We take 12 crystals of space group C2/m and compare their densities of states near the Fermi level, calculated with PBE using GPAW. The atoms sit where a prior PBEsol relaxation put them. The formula alone gives the mean atomic mass. It does not depend on the calculations.

```json
[
  {"crystal": "Al2Cu3", "DOS within 0.2 eV of the Fermi level (states/eV per atom)": 0.199, "mean atomic mass (u)": 48.92},
  {"crystal": "Al7Cu", "DOS within 0.2 eV of the Fermi level (states/eV per atom)": 0.375, "mean atomic mass (u)": 31.55},
  {"crystal": "ZnAuP3", "DOS within 0.2 eV of the Fermi level (states/eV per atom)": 0.229, "mean atomic mass (u)": 71.05},
  {"crystal": "CoCuAu2", "DOS within 0.2 eV of the Fermi level (states/eV per atom)": 0.934, "mean atomic mass (u)": 129.10},
  {"crystal": "LaCoSb3", "DOS within 0.2 eV of the Fermi level (states/eV per atom)": 0.450, "mean atomic mass (u)": 112.62},
  {"crystal": "ZrTiCo4Si4", "DOS within 0.2 eV of the Fermi level (states/eV per atom)": 0.510, "mean atomic mass (u)": 48.72},
  {"crystal": "Ti3Al4", "DOS within 0.2 eV of the Fermi level (states/eV per atom)": 0.732, "mean atomic mass (u)": 35.93},
  {"crystal": "IrTe2", "DOS within 0.2 eV of the Fermi level (states/eV per atom)": 0.194, "mean atomic mass (u)": 149.14},
  {"crystal": "Pt5Si3Ge2", "DOS within 0.2 eV of the Fermi level (states/eV per atom)": 0.354, "mean atomic mass (u)": 120.49},
  {"crystal": "FeAu3", "DOS within 0.2 eV of the Fermi level (states/eV per atom)": 0.672, "mean atomic mass (u)": 161.69},
  {"crystal": "ZrHfCo4Si4", "DOS within 0.2 eV of the Fermi level (states/eV per atom)": 0.497, "mean atomic mass (u)": 61.78},
  {"crystal": "PdPtTe4", "DOS within 0.2 eV of the Fermi level (states/eV per atom)": 0.454, "mean atomic mass (u)": 135.32}
]
```

Knowing the mean atomic mass here tells you little about the density of states near the Fermi level. The mean atomic mass barely separates Al2Cu3 (48.92 u) from ZrTiCo4Si4 (48.72 u). The density of states near the Fermi level does: 0.199 states/eV per atom against 0.510 states/eV per atom. Looking at density of states near the Fermi level, the range runs from 0.194 states/eV per atom for IrTe2 up to 0.934 states/eV per atom for CoCuAu2.